**Results for films with (110) faces: maximum atomic spin moment, mean nearest-neighbour distance and surface energy**

For 9 films with (110) faces, maximum atomic spin moment, mean nearest-neighbour distance and surface energy were calculated with PBEsol in GPAW and are tabulated below.

| crystal | crystal structure | film | max. spin moment of an atom (μB) | mean nearest-neighbour distance (Å) | surface energy (J/m²) |
|---|---|---|---|---|---|
| TiCo2Sn(110) | Heusler | 4.2 Å | 0.000 | 2.349 | 1.75 |
| Fe3Si(110) | Fm-3m | 5.9 Å | 2.545 | 2.391 | 2.59 |
| MnGaCo2(110) | Heusler | 8.0 Å | 3.046 | 2.402 | 2.48 |
| AlFeCo2(110) | Heusler | 6.0 Å | 2.694 | 2.403 | 2.61 |
| FeNi(110) | P4/mmm | 7.0 Å | 2.860 | 2.446 | 2.78 |
| FeNi2Pt(110) | Pmmm | 8.4 Å | 2.957 | 2.484 | 2.06 |
| MnRh(110) | CsCl type | 6.3 Å | 3.634 | 2.542 | 2.25 |
| MnZn(110) | CsCl type | 6.2 Å | 3.288 | 2.543 | 1.90 |
| FeRu2Sn(110) | Heusler | 8.7 Å | 2.876 | 2.570 | 2.06 |

Broadly, a crystal with a larger mean nearest-neighbour distance also has a larger maximum atomic spin moment. This does not hold for FeNi(110) and MnGaCo2(110). Although FeNi(110) has the larger mean nearest-neighbour distance (2.446 Å against 2.402 Å), its maximum atomic spin moment of 2.860 μB is smaller than the 3.046 μB of MnGaCo2(110).